Using GPAW with HSE06@PBE, we computed the electron affinity and minimum direct gap of 16 films that contain aluminium. The table gives the values. The structures used here had been relaxed beforehand with PBE.

```
crystal	crystal structure	film	electron affinity (eV)	minimum direct gap (eV)
Al2InSb3(11-20)	P3m1	6.7 Å	4.47	0.946
AlInSbAs(110)	P222_1	13.1 Å	3.86	1.312
AlGa2Sb2As(100)	Imm2	4.3 Å	3.89	1.366
Al2GaInN4(100)	I-4	4.6 Å	4.00	1.453
Al2GaSb3(010)	Imm2	19.8 Å	3.85	1.520
AlGa2InP4(010)	Cm	5.9 Å	4.24	1.845
AlGa3As2P2(010)	Cm	8.0 Å	3.79	2.283
Al2InP3(11-20)	P3m1	8.0 Å	3.89	2.345
AlBN2(11-20)	R3m	4.3 Å	3.31	2.433
AlH3(11-20)	R-3c	9.0 Å	4.28	3.373
GaAlN2(100)	Pca2_1	13.7 Å	3.18	3.470
Li2AlGaO4(010)	C2/m	4.3 Å	3.10	3.568
NaAlO2(010)	Pna2_1	7.1 Å	2.45	4.639
AlGaO3(100)	C2/m	17.7 Å	3.43	4.764
Al2O3(11-20)	R-3c	7.2 Å	3.36	4.931
KAlF4(100)	I-4m2	14.6 Å	2.40	8.378
```

At the top of the range for electron affinity was Al2InSb3(11-20) with 4.47 eV. At the bottom was KAlF4(100) with 2.40 eV. As a tendency, a larger electron affinity went with a smaller minimum direct gap in this table. AlH3(11-20) and AlInSbAs(110) went against the tendency. The electron affinity was larger for AlH3(11-20) (4.28 eV) than for AlInSbAs(110) (3.86 eV), while the minimum direct gap of AlH3(11-20) (3.373 eV) was larger than that of AlInSbAs(110) (1.312 eV). Averaged over the 5 crystals that contain indium, the electron affinity was 4.09 eV. For the remaining crystals the mean was 3.37 eV.